Volumes per atom in crystals of three elements, calculated values

This entry gives volumes per atom for 6 crystals of three elements. The values come from CHGNet 0.3.0 calculations in the chgnet package. The mean atomic mass is not a calculated result. It follows from the formula.

\begin{tabular}{lrrr}
\hline
crystal & structure & mean atomic mass (u) & volume per atom (Å³) \\
\hline
ZrTiN2 & R-3m & 42 & 10.898 \\
TiIrO4 & I-4m2 & 51 & 12.037 \\
ZrGaCo2 & Heusler & 70 & 14.000 \\
PbZrO3 & Pnma & 69 & 14.604 \\
NbInS4 & Cmmm & 56 & 23.630 \\
Cd4HgSe5 & I-4m2 & 105 & 30.101 \\
\hline
\end{tabular}

The volume per atom of Cd4HgSe5 is 30.101 Å³, the largest here. The volume per atom of ZrTiN2 is 10.898 Å³, the smallest here. Mean atomic mass and volume per atom tend to rise together. Where the mean atomic mass is higher, the volume per atom is mostly larger. Compare ZrGaCo2 with NbInS4. ZrGaCo2 has the higher mean atomic mass (70 u against 56 u), but its volume per atom is smaller (14.000 Å³ against 23.630 Å³). The mean volume per atom is 13.167 Å³ over the 3 crystals that contain zirconium. Over the others it is 21.923 Å³.